The volume per atom and density of 10 crystals of space group Pmmn were calculated with PBE in the unnamed plane-wave code, and the results are collected in the following table. The mean atomic mass is not a result of the calculations but follows directly from the chemical formula.

| crystal | mean atomic mass (u) | volume per atom (Å³) | density (g/cm³) |
|---|---|---|---|
| ZrTiSe4 | 75.83 | 28.8 | 4.38 |
| Ag3Sb | 111.34 | 19.9 | 9.29 |
| Ag3Sn | 110.58 | 19.4 | 9.46 |
| TiNb | 70.39 | 17.9 | 6.53 |
| AlAg | 67.43 | 16.8 | 6.65 |
| Zr2SiC | 55.64 | 16.3 | 5.68 |
| Hf2SiC | 99.27 | 15.8 | 10.43 |
| Ti2SiC | 33.96 | 13.3 | 4.23 |
| CoNiSi4 | 38.33 | 13.0 | 4.90 |
| HfTiN2 | 63.59 | 10.8 | 9.79 |

A higher mean atomic mass is, for most entries, accompanied by a larger volume per atom. Compared with ZrTiSe4, Ag3Sn combines a higher mean atomic mass (110.58 u versus 75.83 u) with a smaller volume per atom (19.4 Å³ versus 28.8 Å³), contrary to the tendency stated above. Along the series Ti2SiC 13.3 Å³, Zr2SiC 16.3 Å³, Hf2SiC 15.8 Å³, which descends one group of the periodic table, the volume per atom shows no steady trend.